We calculated the minimum direct gaps of 9 crystals of three elements with r2SCAN0, using the unnamed plane-wave code. The results are given in the table. Structural relaxation had been done with PBEsol before these calculations. The column for mean atomic mass is derived from the formula alone.

| crystal | mean atomic mass (u) | minimum direct gap (eV) |
|---|---|---|
| HfSiO4 (Cmc2_1) | 45.10 | 7.40 |
| HfSi4C5 (I-4m2) | 35.09 | 2.31 |
| Hf3SnO8 (P-4m2) | 65.18 | 5.40 |
| InBN2 (Cm) | 38.41 | 2.90 |
| La3Sb5O12 (I-43m) | 60.88 | 5.20 |
| Si4PbC5 (I-4m2) | 37.96 | 2.59 |
| ZrHf3O8 (P-4m2) | 62.89 | 7.25 |
| ZrTiO4 (Pmma) | 33.85 | 4.79 |
| InAlN2 (Cm) | 42.45 | 3.31 |

Of all entries, HfSiO4 has the largest minimum direct gap (7.40 eV). HfSi4C5 has the smallest (2.31 eV). The minimum direct gap tends to be larger in crystals whose mean atomic mass is higher. The tendency does not hold for Hf3SnO8 and HfSiO4. Although the mean atomic mass of Hf3SnO8 is higher (65.18 u against 45.10 u), its minimum direct gap is smaller (5.40 eV against 7.40 eV). Crystals that contain oxygen (5 of them) have a mean minimum direct gap of 6.01 eV, compared with 2.78 eV for the others.